For 7 crystals of space group P2/m that contain zinc, the table gives the lattice parameter b and density as calculated with PET-OMat-S in UPET.

| crystal | b (Å) | density (g/cm³) |
|---|---|---|
| MgZnPb6Te8 | 4.51 | 7.44 |
| ZnCo3F8 | 3.19 | 4.50 |
| ZnCd5O6 | 3.33 | 7.64 |
| NaZnO4 | 3.27 | 3.71 |
| ZnGaHgP2 | 3.53 | 6.78 |
| Mg7ZnO8 | 3.02 | 3.88 |
| Mg5Zn | 3.17 | 2.44 |

The lattice parameter b is largest for MgZnPb6Te8 (4.51 Å) and smallest for Mg7ZnO8 (3.02 Å). As a tendency, a higher density is found together with a larger lattice parameter b. MgZnPb6Te8 runs against this tendency: its lattice parameter b is larger than that of ZnCd5O6 (4.51 Å vs. 3.33 Å), but its density is lower (7.44 g/cm³ vs. 7.64 g/cm³).